I ran SevenNet-l3i5 calculations in SevenNet for 6 point defects in crystals that contain thorium. The table gives their defect formation energy and maximum shift of a host atom.

<table>
<tr><th>crystal</th><th>crystal structure</th><th>defect</th><th>defect formation energy (eV)</th><th>max. shift of a host atom (Å)</th></tr>
<tr><td>ThFe2Si2</td><td>I4/mmm</td><td>Fe interstitial, cell of 26 atoms</td><td>1.79</td><td>0.35</td></tr>
<tr><td>ThRbCuS3</td><td>Cmcm</td><td>Cu vacancy, cell of 35 atoms</td><td>0.70</td><td>0.22</td></tr>
<tr><td>ThFe2SiC</td><td>Cmcm</td><td>Th vacancy, cell of 29 atoms</td><td>4.28</td><td>0.16</td></tr>
<tr><td>Th3Na</td><td>Cu3Au type</td><td>Na vacancy, cell of 31 atoms</td><td>−0.18</td><td>0.15</td></tr>
<tr><td>ThGeSe</td><td>I4/mmm</td><td>Se vacancy, cell of 29 atoms</td><td>3.12</td><td>0.13</td></tr>
<tr><td>ThCu2H2</td><td>P6/mmm</td><td>Cu vacancy, cell of 29 atoms</td><td>0.70</td><td>0.07</td></tr>
</table>

In this set, the maximum shift of a host atom doesn't follow the defect formation energy in any clear direction. The Fe interstitial in ThFe2Si2 has the largest maximum shift of a host atom in the table, at 0.35 Å. The Cu vacancy in ThCu2H2 has the smallest, at 0.07 Å.

These are neutral defects. The energies are given for atoms exchanged with the pure elements.